Calculated band gaps of crystals of space group Cc

The table lists the band gaps of 11 crystals of space group Cc, which we calculate with SCAN in VASP 6.6.1. A relaxation with PBE provides the crystal structures used here. The mean atomic mass follows from the formula alone and is not a result of the calculations.

| crystal | mean atomic mass (u) | band gap (eV) |
|---|---|---|
| Si2GeN4 | 26.4 | 3.6 |
| BaSbCl | 98.2 | 0.4 |
| HfAu2S3 | 111.4 | 2.4 |
| NbSnBi | 140.2 | 0.0 |
| Au2PbS3 | 116.2 | 0.4 |
| Ga2S3 | 47.1 | 2.0 |
| Au2SiS3 | 86.4 | 1.7 |
| AlAgSeS | 61.5 | 1.9 |
| GeO2 | 34.9 | 3.6 |
| NbGaBi | 123.9 | 0.0 |
| SnSiO4 | 35.1 | 3.3 |

The 3 crystals that contain silicon have a mean band gap of 2.9 eV, and the others one of 1.3 eV. The band gap mostly decreases as the mean atomic mass increases: a higher mean atomic mass usually comes with a smaller band gap. The tendency does not hold for HfAu2S3 and Au2SiS3. With a mean atomic mass of 111.4 u, HfAu2S3 exceeds Au2SiS3 (86.4 u) in this respect, but its band gap of 2.4 eV is larger than that of Au2SiS3, which is 1.7 eV.